This table covers 16 crystals that contain cobalt. The mean nearest-neighbour distance, bulk modulus and Young's modulus shown for each were calculated with MACE-MPA-0, with MACE as the code.

```
crystal              mean nearest-neighbour distance (Å)  bulk modulus (GPa)  Young's modulus (GPa)
Co4NiPdPt2O8 (C2/m)                                 1.95              173.67                 174.31
Co2NiRuSi8 (Pmm2)                                   2.33              176.98                 110.94
CoPdSiGe (P2_1)                                     2.33              113.31                 119.56
Co2IrSi6 (Immm)                                     2.34              171.20                 123.50
CoPt5Si5Ge (Pm)                                     2.41              190.79                 168.13
Al10Co3PtRh (Pm)                                    2.44              135.22                 172.21
MnCoSb2As2 (Pm)                                     2.45               64.75                 121.93
Fe6CoNi (P4/mmm)                                    2.48              196.06                 228.37
Al7Co2Ni5 (P2/m)                                    2.48              175.14                 207.93
FeCo2Ni4Pd (P-4m2)                                  2.51              194.54                 246.02
TaNbCo4 (R-3m)                                      2.52              238.75                 205.77
CoNiRu (P2_1/m)                                     2.53              214.20                 284.15
Co8Pd3Ir3 (P3m1)                                    2.55              214.24                 256.54
Nb3Co5Ni3 (Cm)                                      2.55              221.28                 256.08
Nb3CoNi7 (Cm)                                       2.57              215.48                 246.38
Co2AgW (P4/mmm)                                     2.61              208.89                 199.09
```

Of all the crystals listed, CoNiRu has the highest Young's modulus at 284.15 GPa, while Co2NiRuSi8 has the lowest at 110.94 GPa. As a rule of thumb for this table, the higher the Young's modulus, the larger the mean nearest-neighbour distance, although the trend is not strict. One exception is Co4NiPdPt2O8 compared with MnCoSb2As2: Co4NiPdPt2O8 has the higher Young's modulus of the two (174.31 GPa against 121.93 GPa), yet its mean nearest-neighbour distance is smaller (1.95 Å against 2.45 Å). The 4 crystals that contain silicon have a mean Young's modulus of 130.53 GPa, compared with 216.56 GPa for the others. Co4NiPdPt2O8 and Al10Co3PtRh have nearly the same Young's modulus (174.31 GPa and 172.21 GPa), but clearly different mean nearest-neighbour distances: 1.95 Å for Co4NiPdPt2O8 and 2.44 Å for Al10Co3PtRh.